Below are 9 films with (11-20) faces with their surface energy and band gap. Each value was computed in VASP 6.6.1 at the PBE level.

| crystal | crystal structure | film | surface energy (J/m²) | band gap (eV) |
|---|---|---|---|---|
| ZrNb3C4(11-20) | R-3m | 8.0 Å | 3.03 | 0.000 |
| FeNi2Pt(11-20) | P-6m2 | 5.3 Å | 1.96 | 0.000 |
| InAlN2(11-20) | P3m1 | 10.0 Å | 1.26 | 0.962 |
| TiNbN2(11-20) | P3m1 | 9.6 Å | 1.24 | 0.000 |
| GaP(11-20) | R-3m | 7.8 Å | 0.77 | 1.017 |
| Si2GeC(11-20) | R3m | 6.8 Å | 0.55 | 0.000 |
| AlGa2As3(11-20) | P3m1 | 4.1 Å | 0.48 | 1.719 |
| ZnHgSe2(11-20) | R3m | 4.2 Å | 0.12 | 1.624 |
| Li2ClF(11-20) | P3m1 | 14.2 Å | -0.07 | 5.454 |

In most cases, where the band gap is larger, the surface energy is lower. InAlN2(11-20) goes against this. Its band gap is larger than that of Si2GeC(11-20) (0.962 eV against 0.000 eV). Yet its surface energy is higher (1.26 J/m² against 0.55 J/m²).